Results for crystals that contain nitrogen: c-axis phonon-limited resistivity at 300 K, electron–phonon coupling constant, electron mean free path at 300 K and formation energy

Calculations with r2SCAN in the unnamed plane-wave code yield the c-axis phonon-limited resistivity at 300 K, electron–phonon coupling constant, electron mean free path at 300 K and formation energy of 6 crystals that contain nitrogen, which the table collects.

\begin{tabular}{lrrrr}
\hline
crystal & c-axis phonon-limited resistivity at 300 K (μΩ cm) & electron–phonon coupling λ & electron mean free path at 300 K (nm) & formation energy (eV/atom) \\
\hline
WMoN (R3m) & 45.9 & 0.668 & 4 & -0.2254 \\
Nb4VC2N3 (P-6m2) & 474.6 & 0.565 & 4 & -0.8941 \\
ScTiN2 (P4/mmm) & 15.2 & 0.552 & 6 & -2.0410 \\
HfTiCN (R3m) & 14.2 & 0.489 & 7 & -1.5212 \\
ZrVN (P4/nmm) & 16.8 & 0.306 & 10 & -1.3620 \\
Ti2GaN (P6\_3/mmc) & 24.1 & 0.293 & 8 & -1.3347 \\
\hline
\end{tabular}

The highest formation energy in the table belongs to WMoN, the lowest formation energy to ScTiN2. In most cases, where the c-axis phonon-limited resistivity at 300 K is higher, the formation energy is higher too. Compare Nb4VC2N3 and WMoN: the first has the higher c-axis phonon-limited resistivity at 300 K, 474.6 μΩ cm against 45.9 μΩ cm, but its formation energy is lower, -0.8941 eV/atom against -0.2254 eV/atom. The 3 crystals that contain titanium have a mean formation energy of -1.6323 eV/atom, the others one of -0.8272 eV/atom.